**Data on volume per atom and density for crystals that contain tellurium**

Listed below are 13 crystals that contain tellurium with their volume per atom and density, as obtained from SevenNet-l3i5 calculations in SevenNet. The mean atomic mass follows directly from the formula of each crystal and is not a result of the calculations.

```
crystal      structure  volume per atom (Å³)  mean atomic mass (u)  density (g/cm³)
Ca2TeSeO6           Pm                 15.04                    38            4.226
Li2ZrTeO6           R3                 11.17                    33            4.888
Sc6RhTe2         P-62m                 22.22                    70            5.214
Sr2FeTeO6        Fm-3m                 13.37                    45            5.646
Te5S3            Pm-3m                 26.99                    92            5.647
Ge3SnTe2Se2         Pm                 27.47                    94            5.665
ZnCu2GeTe4       I-42m                 27.98                    97            5.753
GeSnTe2           Pmmm                 30.21                   112            6.136
Ga3In3Te5Se         Pm                 28.19                   106            6.237
CdSnTe2           Cmmm                 30.75                   122            6.566
MgPb2TeO6        Fm-3m                 13.16                    66            8.355
GaAuTe2         P4/nmm                 25.37                   130            8.540
HgTe         rock salt                 29.13                   164            9.354
```

A higher mean atomic mass mostly goes with a larger volume per atom in this set. The tendency does not hold in every case. Compare GaAuTe2 and ZnCu2GeTe4: the former has the higher mean atomic mass (130 u against 97 u), but its volume per atom is smaller (25.37 Å³ against 27.98 Å³). For the 4 entries that contain oxygen, the mean volume per atom is 13.18 Å³, compared with 27.59 Å³ for all other entries. Across the table, the volume per atom ranges from 11.17 Å³ for Li2ZrTeO6 to 30.75 Å³ for CdSnTe2.